### Calculated shear modulus, maximum zone-centre phonon frequency without LO shift and density of elemental crystals

In a series of UPET calculations with PET-MAD-S 1.6, the shear modulus, maximum zone-centre phonon frequency without LO shift and density were determined for 9 elemental crystals, and the table summarizes the outcome.

| crystal | structure | shear modulus (GPa) | max. phonon at Γ, no LO shift (cm⁻¹) | density (g/cm³) |
|---|---|---|---|---|
| Ru | hcp | 153.30 | 227.92 | 12.42 |
| Fe | hcp | 158.83 | 300.40 | 9.43 |
| Te | P3_221 | 8.21 | 137.84 | 5.80 |
| Ge | R-3 | 42.45 | 261.90 | 5.76 |
| Ge | Ia-3 | 41.46 | 247.88 | 5.69 |
| Sn | diamond | 19.09 | 179.42 | 5.53 |
| Ge | diamond | 35.91 | 285.64 | 5.24 |
| C | diamond | 487.67 | 1263.94 | 3.55 |
| Si | Ia-3 | 64.39 | 453.42 | 2.54 |

Within the table, C has the highest shear modulus, at 487.67 GPa, while Te has the lowest, at 8.21 GPa. As a rule, though not without exceptions, the crystals with a higher maximum zone-centre phonon frequency without LO shift are also those with a higher shear modulus. Not all crystals follow the trend, as Ge (diamond) and Ru show. The maximum zone-centre phonon frequency without LO shift is higher for Ge (diamond) (285.64 cm⁻¹ versus 227.92 cm⁻¹), but the shear modulus of Ge (diamond), 35.91 GPa, is lower than that of Ru, 153.30 GPa.